Using VASP at the r2SCAN level, we have calculated the volume per atom, minimum direct gap and density of 8 crystals that contain palladium. The results are collected in the table below.

```
crystal         structure  volume per atom (Å³)  minimum direct gap (eV)  density (g/cm³)
Na2PdF6             Fm-3m                12.913                     2.49              3.8
CsRbPdBr5Cl          Imm2                32.644                     0.83              4.3
ScPdP        half-Heusler                17.798                     1.23              5.7
Nb2Pd3Se8            Pbam                23.382                     0.78              6.2
Ba2PdO3              Immm                17.505                     0.78              6.8
Nb2Pd3Te8            Pbam                28.140                     0.42              6.9
PdPbS2               Imma                22.390                     0.49              7.0
ZrTiPd2Sn2          P-4m2                20.579                     0.58              7.9
```

The minimum direct gap is largest for Na2PdF6, at 2.49 eV, and smallest for Nb2Pd3Te8, at 0.42 eV. On the whole, the data show an inverse tendency, with a smaller minimum direct gap mostly found alongside a higher density. ZrTiPd2Sn2 and Nb2Pd3Te8 run counter to this tendency. The density of ZrTiPd2Sn2 (7.9 g/cm³) exceeds that of Nb2Pd3Te8 (6.9 g/cm³), whereas the minimum direct gap of ZrTiPd2Sn2 (0.58 eV) is larger than that of Nb2Pd3Te8 (0.42 eV).